SevenNet calculations with SevenNet-l3i5 gave the distance to the site's neighbours and change in volume per atom of the 13 selenium-doped crystals tabulated below.

| crystal | crystal structure | defect | mean distance to neighbours (Å) | change in volume (%) |
|---|---|---|---|---|
| Si3N4 | I-43d | Se-doped, cell of 28 atoms | 2.2458 | 6.59 |
| CdS2 | Pa-3 | Se-doped, cell of 24 atoms | 2.2466 | 1.07 |
| Ti2AlN | P6_3/mmc | Se-doped, cell of 32 atoms | 2.3758 | 4.82 |
| ZnWO4 | P2/c | Se-doped, cell of 24 atoms | 2.3923 | 35.43 |
| TiAl2O5 | Cmcm | Se-doped, cell of 48 atoms | 2.4074 | 5.31 |
| Ga4GeO8 | C2/m | Se-doped, cell of 39 atoms | 2.4236 | 2.05 |
| Al2PN | R3m | Se-doped, −1.5% biaxial strain in the (0001) plane, cell of 28 atoms | 2.4555 | 1.95 |
| InAlN2 | R3m | Se-doped, cell of 28 atoms | 2.4652 | 4.76 |
| ZrHfN2 | P4/mmm | Se-doped, cell of 32 atoms | 2.4976 | 3.87 |
| Al4Bi2O9 | Pbam | Se-doped, cell of 30 atoms | 2.5055 | 4.82 |
| GaAlP2 | P3m1 | Se-doped, cell of 36 atoms | 2.5355 | 0.86 |
| CdZnS2 | P3m1 | Se-doped, cell of 36 atoms | 2.5780 | 0.84 |
| Al2GaSb2As | P3m1 | Se-doped, cell of 24 atoms | 2.6273 | −0.70 |

The distance to the site's neighbours is largest for Se-doped Al2GaSb2As and smallest for Se-doped Si3N4, at 2.6273 Å and 2.2458 Å. A larger change in volume per atom tends to go with a smaller distance to the site's neighbours. Se-doped Al4Bi2O9 is an exception: its change in volume per atom is larger than that of Se-doped CdS2 (4.82 % against 1.07 %), yet its distance to the site's neighbours is larger (2.5055 Å against 2.2466 Å). Mean distance to the site's neighbours: 2.5288 Å for the 3 crystals that contain gallium, 2.4170 Å for the rest.